Crystals of space group I4mm: density of states near the Fermi level, maximum atomic spin moment and degree of spin polarisation near the Fermi level

Calculations with LDA in SIESTA gave the density of states near the Fermi level, maximum atomic spin moment and degree of spin polarisation near the Fermi level of the 15 crystals of space group I4mm in this table. A separate method, PBEsol, was used to relax the structures first.

| crystal | DOS within 0.2 eV of the Fermi level (states/eV per atom) | max. spin moment of an atom (μB) | degree of spin polarisation (%) |
|---|---|---|---|
| CaCo2AsP | 0.654 | 0.5 | 16.5 |
| HfVRuN3 | 0.757 | 0.5 | 31.4 |
| CaCr2AsP | 0.936 | 1.2 | 24.9 |
| BaHfCoO4 | 0.376 | 1.3 | 69.2 |
| CaMn2AsP | 0.697 | 1.4 | 32.7 |
| HfTiCrN3 | 0.359 | 2.1 | 7.3 |
| Ti3CrMoN5 | 0.452 | 2.2 | 1.8 |
| BaHfFeO4 | 0.320 | 2.2 | 69.4 |
| HfTi3CrN5 | 0.368 | 2.3 | 11.4 |
| ZrTi3CrN5 | 0.371 | 2.3 | 10.0 |
| FeCoNi | 1.180 | 2.5 | 62.2 |
| Fe4Ni3 | 0.873 | 2.5 | 16.8 |
| HfCrRuN3 | 0.521 | 2.5 | 55.9 |
| ZrHfCrN3 | 0.350 | 2.5 | 4.3 |
| Fe3CoPd3 | 0.822 | 2.8 | 56.5 |

Here the degree of spin polarisation near the Fermi level does not follow the maximum atomic spin moment in any clear pattern. The 3 crystals that contain calcium have a mean maximum atomic spin moment of 1.0 μB, the others one of 2.1 μB.